### Overview of band gaps for crystals that contain oxygen

For 13 crystals that contain oxygen, the table lists band gaps. These are calculated values, obtained with G0W0@PBE in VASP. For the geometries, I used structures that had been relaxed with PBEsol beforehand. The mean atomic mass isn't a calculated result, of course: it follows directly from the formula.

```
crystal     structure  band gap (eV)  mean atomic mass (u)
ZrHf3O8            P1          5.729                    63
ZnCdC2O6          R-3          5.508                    30
KO           P6_3/mmc          5.102                    28
LiNbO3            R3c          5.005                    30
BaLaScO4         I4mm          4.705                    55
SrMgO4           I422          4.672                    29
Sr2AlSbO6       Fm-3m          4.330                    42
CaZr2PbO6        Amm2          4.270                    53
ScAlGaBiO6         R3          4.270                    45
LaTaO4          I-4m2          3.709                    64
V2Zn2O7          C2/m          3.661                    31
Li2TaNbO6        P4/m          3.156                    38
GaCuO2           R-3m          2.132                    41
```

I can't see any clear relation between mean atomic mass and band gap in this table. The band gap is largest for ZrHf3O8, at 5.729 eV, and smallest for GaCuO2, at 2.132 eV. The mean atomic mass hardly differs between ZrHf3O8 (63 u) and LaTaO4 (64 u), whereas the band gap does: 5.729 eV for ZrHf3O8, 3.709 eV for LaTaO4.